Ionisation energy, surface energy and minimum direct gap of films with (010) faces that contain oxygen

The data set covers 10 films with (010) faces that contain oxygen. For each of them it gives the ionisation energy, surface energy and minimum direct gap, calculated with PBEsol using CP2K.

| crystal | crystal structure | film | ionisation energy (eV) | surface energy (J/m²) | minimum direct gap (eV) |
|---|---|---|---|---|---|
| KAgO2(010) | P2_1/c | 7.4 Å | 4.17 | 0.703 | 0.36 |
| Zn2CdO3(010) | Imm2 | 15.0 Å | 6.15 | 0.993 | 0.54 |
| Sr2PdO3(010) | Immm | 4.0 Å | 3.27 | 1.052 | 0.58 |
| ZnCdO2(010) | Pmc2_1 | 6.0 Å | 6.18 | 0.764 | 1.04 |
| Ta2O5(010) | Cmmm | 13.1 Å | 5.62 | 0.768 | 2.11 |
| HfWN2O2(010) | Pc | 10.1 Å | 7.41 | 0.676 | 2.18 |
| Hf3TiO8(010) | Immm | 10.0 Å | 7.43 | 1.206 | 2.30 |
| V2CdO6(010) | C2/m | 5.4 Å | 7.66 | 0.434 | 2.66 |
| TiO2(010) | Pnma | 3.7 Å | 7.89 | 0.406 | 3.64 |
| ZrHfO4(010) | Pc | 5.2 Å | 7.45 | 1.396 | 3.86 |

Of all entries, TiO2(010) has the highest ionisation energy (7.89 eV) and Sr2PdO3(010) the lowest (3.27 eV). As a tendency, ionisation energy and minimum direct gap rise together. Entries with a higher ionisation energy generally show a larger minimum direct gap. Against this tendency, KAgO2(010) has a higher ionisation energy than Sr2PdO3(010) (4.17 eV against 3.27 eV) but a smaller minimum direct gap (0.36 eV against 0.58 eV). The 3 crystals that contain hafnium have a mean ionisation energy of 7.43 eV. For the others, the mean is 5.85 eV. With ionisation energy values of 7.43 eV and 7.45 eV, Hf3TiO8(010) and ZrHfO4(010) are almost alike in this respect. Their minimum direct gap, however, differs clearly, at 2.30 eV and 3.86 eV.